Calculated elastic constant C13, band gap and shear modulus of crystals that contain zinc

Calculations with PBEsol in GPAW give the elastic constant C13, band gap and shear modulus of 7 crystals that contain zinc, collected in the table. Mean atomic masses follow from the composition and are not outputs of the calculations.

| crystal | structure | C13 (GPa) | band gap (eV) | shear modulus (GPa) | mean atomic mass (u) |
|---|---|---|---|---|---|
| ZnHg2Te2S | P3m1 | 33 | 0.000 | 16.37 | 125.64 |
| ZnHgTeSe | P3m1 | 33 | 0.000 | 18.17 | 118.14 |
| ZnHgS2 | P-4m2 | 61 | 0.512 | 22.94 | 82.52 |
| ZnGeSb2 | I-42d | 40 | 0.000 | 28.06 | 95.38 |
| Zn2SeS | R3m | 42 | 1.431 | 31.53 | 60.45 |
| LuZnAgP2 | P3m1 | 62 | 0.326 | 44.94 | 82.03 |
| ZnNi | P4/mmm | 159 | 0.000 | 71.88 | 62.04 |

A higher shear modulus mostly goes with a higher elastic constant C13. The trend does not hold for ZnGeSb2 and ZnHgS2. Although the shear modulus of ZnGeSb2 is higher (28.06 GPa versus 22.94 GPa), its elastic constant C13, 40 GPa, is lower than that of ZnHgS2, 61 GPa.